For 6 crystals of space group R3m, the refractive index, birefringence and minimum direct gap were calculated with PBE+D3(BJ). The calculations were run in Quantum ESPRESSO, and the results are collected in the table below. The crystal structures had been relaxed with PBE before these calculations. The mean atomic mass is determined by the formula and does not depend on the calculations.

| crystal | long-wavelength refractive index | birefringence, extraordinary less ordinary index | minimum direct gap (eV) | mean atomic mass (u) |
|---|---|---|---|---|
| AgNO3 | 1.82 | -0.35 | 2.19 | 33.97 |
| NaLiBrCl | 1.70 | -0.01 | 4.49 | 36.32 |
| RbClO3 | 1.52 | -0.12 | 5.28 | 33.78 |
| NaNO3 | 1.51 | -0.24 | 2.62 | 17.00 |
| LiNO3 | 1.51 | -0.25 | 2.58 | 13.79 |
| KNO3 | 1.46 | -0.20 | 3.00 | 20.22 |

The refractive index ranges from 1.46 for KNO3 to 1.82 for AgNO3. A higher refractive index usually goes together with a higher mean atomic mass in this table. LiNO3 and KNO3 run against this tendency. LiNO3 has the higher refractive index (1.51 against 1.46), yet its mean atomic mass is lower (13.79 u against 20.22 u). With refractive indices of 1.52 and 1.51, RbClO3 and LiNO3 are close in refractive index. In mean atomic mass they are far apart, at 33.78 u and 13.79 u.